I ran BEEF-vdW calculations in VASP 6.6.1 on 6 crystals that contain hafnium, and the table below collects their minimum direct gap and formation energy.

| crystal | structure | minimum direct gap (eV) | formation energy (eV/atom) |
|---|---|---|---|
| HfSiSe4 | I4_1/amd | 0.9 | -0.6621 |
| HfSiS4 | I4_1/amd | 1.9 | -1.0353 |
| HfGe2SnO8 | I-4 | 2.1 | -2.0873 |
| HfTiGe2O8 | I-4 | 2.6 | -2.4200 |
| ZrHfGe2O8 | I-4 | 4.1 | -2.6020 |
| HfSiO4 | I4_1/amd | 5.7 | -3.2348 |

The highest formation energy in the table belongs to HfSiSe4, at -0.6621 eV/atom, and the lowest to HfSiO4, at -3.2348 eV/atom. The order by minimum direct gap is the exact reverse of the order by formation energy for every crystal in the table.